Calculated mean nearest-neighbour distance and band gap for crystals of space group I-42d

The table lists mean nearest-neighbour distance and band gap for 12 crystals of space group I-42d. All values are calculated with HSE06 in the unnamed plane-wave code.

```
crystal  mean nearest-neighbour distance (Å)  band gap (eV)
In2GeTe                                2.702           0.38
InAgSe2                                2.622           0.96
ZnGeAs2                                2.449           0.97
AgInTe2                                2.811           0.98
AlAuTe2                                2.665           1.15
CuInS2                                 2.378           1.29
GaAlSb2                                2.663           1.40
GaAlAs2                                2.460           2.08
AgBSe2                                 2.226           2.65
AgBS2                                  2.099           3.01
AlAgS2                                 2.340           3.14
SnO2                                   1.932           4.12
```

The largest mean nearest-neighbour distance belongs to AgInTe2 at 2.811 Å, the smallest mean nearest-neighbour distance to SnO2 at 1.932 Å. Crystals with a larger band gap mostly have a smaller mean nearest-neighbour distance. For GaAlSb2 the band gap is larger than for ZnGeAs2 (1.40 eV, 0.97 eV), but the mean nearest-neighbour distance is larger (2.663 Å, 2.449 Å).